Table of band gap, mean nearest-neighbour distance and formation energy for crystals that contain sulfur

Calculations with PBE in VASP provide the band gap, mean nearest-neighbour distance and formation energy of 12 crystals that contain sulfur, which are given in the table below. The mean atomic mass is included for reference. It is derived from the formula, not from the calculations.

| crystal | structure | band gap (eV) | mean nearest-neighbour distance (Å) | formation energy (eV/atom) | mean atomic mass (u) |
|---|---|---|---|---|---|
| Pb8TeSeS6 | R-3m | 0.520 | 3.0320 | −0.5212 | 128.53 |
| Sn2PbS3 | P-3m1 | 0.000 | 2.9397 | −0.4464 | 90.13 |
| K5LiS3 | P-62m | 1.604 | 2.8316 | −0.9801 | 33.18 |
| Cd5Te4S | R3m | 0.260 | 2.7733 | −0.4638 | 110.45 |
| Zn2Pb2TeS3 | P3m1 | 0.880 | 2.6126 | −0.4540 | 96.12 |
| Cd4Hg2TeS5 | P3m1 | 0.000 | 2.5956 | −0.4343 | 94.89 |
| Sc2TiS4Cl2 | I4/mmm | 1.116 | 2.4282 | −1.4982 | 37.44 |
| CdCuSeS | Pmm2 | 0.000 | 2.3896 | −0.3195 | 71.75 |
| InTlCu2S4 | I-4 | 0.000 | 2.3859 | −0.3534 | 71.82 |
| SrFeS2N | P4/mmm | 0.000 | 2.2954 | −0.5237 | 44.32 |
| ZnSO4 | F-43m | 4.241 | 1.5500 | −1.3662 | 26.91 |
| CsKH4SO5 | Cm | 3.794 | 1.4933 | −1.3683 | 24.01 |

On the whole, the crystals with the larger band gap are those with the lower formation energy. Zn2Pb2TeS3 and SrFeS2N form an exception: with band gap values of 0.880 eV and 0.000 eV, the formation energy of Zn2Pb2TeS3 (−0.4540 eV/atom) is higher than that of SrFeS2N (−0.5237 eV/atom). It should be kept in mind that such calculations do not establish whether every one of these crystals can be made. Some are known only on paper.